Using UPET 0.3.1 with PET-OMAD-S, I obtained lattice parameter a and formation energy for 6 crystals with the wurtzite structure that contain selenium. These are listed in the table.

```json
[
  {"crystal": "HgSe", "a (Å)": 4.3315, "formation energy (eV/atom)": -0.20},
  {"crystal": "CdSe", "a (Å)": 4.3022, "formation energy (eV/atom)": -0.57},
  {"crystal": "MgSe", "a (Å)": 4.2207, "formation energy (eV/atom)": -1.22},
  {"crystal": "LuSe", "a (Å)": 4.0443, "formation energy (eV/atom)": -1.17},
  {"crystal": "ZnSe", "a (Å)": 3.9758, "formation energy (eV/atom)": -0.67},
  {"crystal": "PdSe", "a (Å)": 3.7555, "formation energy (eV/atom)": -0.08}
]
```

I find the largest lattice parameter a for HgSe (4.3315 Å) and the smallest for PdSe (3.7555 Å). Comparing the lattice parameter a with the formation energy, I find no consistent pattern. For the series ZnSe 3.9758 Å, CdSe 4.3022 Å, HgSe 4.3315 Å, in which one element moves down its group, I find that the lattice parameter a increases steadily.